We collect here the minimum optical phonon frequency, band gap and formation energy of 14 crystals of three elements. Each value was computed with r2SCAN using the unnamed plane-wave code.

| crystal | min. optical phonon at Γ (cm⁻¹) | band gap (eV) | formation energy (eV/atom) |
|---|---|---|---|
| RuMo3N4 (P-6m2) | -219.10 | 0.0 | -0.14 |
| AgSi2P3 (Imm2) | 54.77 | 0.0 | -0.16 |
| TiAl2W (P4/mmm) | 118.92 | 0.0 | -0.17 |
| Mg2Ni3B (R-3m) | 125.45 | 0.0 | -0.19 |
| GaAlSb2 (Pmn2_1) | 46.02 | 0.8 | -0.24 |
| HfGeN2 (P-6m2) | -304.24 | 0.0 | -0.37 |
| LiInTe2 (R3m) | 32.25 | 0.4 | -0.72 |
| ZnBeSe2 (Pmc2_1) | 63.96 | 3.0 | -0.87 |
| Na3PSe4 (I-43m) | 69.99 | 1.5 | -0.91 |
| ScGaN2 (Pmmn) | -69.98 | 1.9 | -1.16 |
| LaInSe3 (Pnma) | 35.01 | 1.3 | -1.49 |
| TiSn3O8 (Immm) | 104.64 | 2.5 | -2.21 |
| Na2Be2O3 (P2_1/c) | 97.92 | 5.2 | -2.32 |
| HfTiO4 (P2_1/c) | -158.25 | 2.6 | -3.52 |

No systematic trend links the minimum optical phonon frequency to the band gap in this set. A structure with an imaginary phonon frequency is not stable in its present form. In the table, such frequencies appear as negative values.